**Calculated effective electron mass, effective hole mass, band gap and volume per atom for crystals of space group R3m that contain sulfur**

Listed here are 7 crystals of space group R3m that contain sulfur together with their effective electron mass, effective hole mass, band gap and volume per atom, each obtained from a PBE calculation in SIESTA 5.4.2.

```
crystal,electron mass (mₑ),hole mass (mₑ),band gap (eV),volume per atom (Å³)
Mg5SeS4,0.24,0.72,2.625,24.44
MgZn4S5,0.18,0.48,2.313,21.14
Zn4CdS5,0.17,0.57,1.723,21.02
MgCd4S5,0.16,0.42,1.454,25.31
Cd5SeS4,0.11,0.34,0.768,27.13
Zn4CdSe4S,0.10,0.35,0.850,23.86
Cd7Se2S5,0.10,0.34,0.666,27.46
```

The effective hole mass and the volume per atom largely move against each other, and a smaller volume per atom is found mostly among the crystals whose effective hole mass is larger. Among the crystals that break the pattern are Mg5SeS4 and MgZn4S5, where a larger effective hole mass for Mg5SeS4 (0.72 mₑ against 0.48 mₑ) goes with a larger volume per atom (24.44 Å³ against 21.14 Å³). The volume per atom ranges from 21.02 Å³ for Zn4CdS5 to 27.46 Å³ for Cd7Se2S5. Taking only the 3 crystals that contain zinc, the volume per atom averages 22.01 Å³, whereas the others average 26.09 Å³.